**Calculated formation energy, density and volume per atom of crystals that contain strontium**

The following table holds results for 8 crystals that contain strontium, namely their formation energy, density and volume per atom. These were computed with PET-OMat-S in UPET 0.3.1.

| crystal | structure | formation energy (eV/atom) | density (g/cm³) | volume per atom (Å³) |
|---|---|---|---|---|
| SrAg2 | Imma | -0.3119 | 6.36 | 26.4 |
| Ba3SrPb4 | Cm | -0.5774 | 6.62 | 41.7 |
| SrIrGe3 | I4mm | -0.5340 | 7.93 | 20.8 |
| BaSrNi2S6 | P-6m2 | -0.8745 | 4.19 | 21.2 |
| SrN6 | Fddd | -0.2897 | 2.61 | 15.6 |
| SrCu2S2 | I4/mmm | -0.9058 | 5.15 | 18.0 |
| SrTi2Si2 | P4mm | -0.1802 | 2.90 | 27.4 |
| Rb2SrPbBr6 | P2_1/c | -1.7819 | 3.92 | 40.0 |

There is no clear connection here between the density and the volume per atom. A density in g/cm³ is found by taking the mean atomic mass in u, dividing it by the volume per atom in Å³, and multiplying by 1.6605. Looking at the volume per atom column, Ba3SrPb4 comes out on top with 41.7 Å³ and SrN6 at the bottom with 15.6 Å³.